Calculated volume per atom and density of states near the Fermi level for crystals that contain iridium

The volume per atom and density of states near the Fermi level of 14 crystals that contain iridium were calculated with WC, using Quantum ESPRESSO 7.5, and are collected in the table.

```
crystal	volume per atom (Å³)	DOS within 0.2 eV of the Fermi level (states/eV per atom)
IrSi2 (fluorite)	15.35	0.33
TaIr3 (Cu3Au type)	14.74	0.37
IrO2 (rutile)	10.61	0.48
IrPb (NiAs type)	20.79	0.51
Sc2ZnIr (Heusler)	16.98	0.55
IrTe2 (CdI2 type)	24.11	0.60
PdIrGe (P4/nmm)	15.42	0.66
AlCoNiIr (F-43m)	12.13	0.77
NiIrRu2 (P3m1)	12.99	1.00
AlCoCuIr (F-43m)	12.28	1.01
AlCoAgIr (F-43m)	13.77	1.05
IrSi (CsCl type)	13.29	1.15
Ti3Ir (Pm-3n)	15.28	1.36
Pt3Ir (P4/mmm)	14.90	1.63
```

The table reveals no consistent connection between volume per atom and density of states near the Fermi level. IrSi2 and Ti3Ir have nearly the same volume per atom (15.35 Å³ and 15.28 Å³), but their density of states near the Fermi level differs clearly: 0.33 states/eV per atom against 1.36 states/eV per atom. Averaged over the 3 crystals that contain aluminium, the volume per atom is 12.73 Å³. For the remaining crystals, the mean is 15.86 Å³. The volume per atom ranges from 10.61 Å³ for IrO2 to 24.11 Å³ for IrTe2.